Below, the band gaps are listed for 10 crystals that contain aluminium. These values were obtained from calculations with PBE in VASP. Unlike the other columns, the mean atomic mass follows from the formula and not from the calculations.

| crystal | structure | band gap (eV) | mean atomic mass (u) |
|---|---|---|---|
| YAl2BN4 | Pm | 1.921 | 26 |
| Al5GaP6 | P3m1 | 1.556 | 33 |
| TiTaAlO6 | P4_2nm | 1.969 | 39 |
| Al3Ag | C2/m | 0.000 | 47 |
| HfAl2PbO6 | R32 | 2.413 | 54 |
| AlAg | I4_1/amd | 0.000 | 67 |
| Al2In3As3P2 | R3m | 0.345 | 69 |
| AlBSb2 | P3m1 | 0.000 | 70 |
| Al3In3Sb4As2 | Cm | 0.000 | 89 |
| Al4W4Bi3Sb | Imm2 | 0.000 | 133 |

The band gap and the mean atomic mass broadly run in opposite directions: the crystals with a larger band gap mostly have a lower mean atomic mass. Against this tendency, HfAl2PbO6 has a larger band gap than Al5GaP6 (2.413 eV against 1.556 eV) and still a higher mean atomic mass (54 u against 33 u). A mean band gap of 0.000 eV is found for the 3 crystals that contain antimony, compared with 1.172 eV for the rest.